**Computed elastic constant C33, transverse speed of sound and bulk modulus of some crystals of three elements**

Calculations with PBEsol in VASP give the elastic constant C33, transverse speed of sound and bulk modulus of the 11 crystals of three elements collected in the table.

\begin{tabular}{lrrr}
\hline
crystal & C33 (GPa) & transverse speed of sound (km/s) & bulk modulus (GPa) \\
\hline
CsHgSb (P6\_3/mmc) & 27 & 1.41 & 23.5 \\
CsKS (P4/nmm) & 33 & 1.54 & 18.1 \\
TlBiSe2 (R-3m) & 55 & 1.66 & 42.5 \\
ZnCd3Te4 (P-4m2) & 58 & 1.66 & 43.7 \\
InAgSe2 (P-4m2) & 68 & 1.57 & 54.5 \\
Mg4Se3S (P3m1) & 71 & 2.25 & 50.1 \\
CsYSe2 (R-3m) & 77 & 2.15 & 38.7 \\
LiLuO2 (I4\_1/amd) & 87 & 2.90 & 109.5 \\
GaIn2N3 (I-4m2) & 203 & 3.11 & 149.1 \\
CaTiO3 (R-3) & 207 & 4.09 & 147.6 \\
ZnNiPt2 (P4/mmm) & 253 & 2.21 & 223.1 \\
\hline
\end{tabular}

The highest transverse speed of sound in the table belongs to CaTiO3, at 4.09 km/s, and the lowest to CsHgSb, at 1.41 km/s. Crystals with a higher transverse speed of sound mostly have a higher elastic constant C33 as well. Not every pair fits, however. For LiLuO2 and ZnNiPt2 the transverse speed of sound is 2.90 km/s and 2.21 km/s, and the elastic constant C33 is 87 GPa and 253 GPa, so the higher transverse speed of sound here goes with the lower elastic constant C33. The mean transverse speed of sound is 1.70 km/s for the 3 crystals that contain caesium and 2.43 km/s for the rest of the table.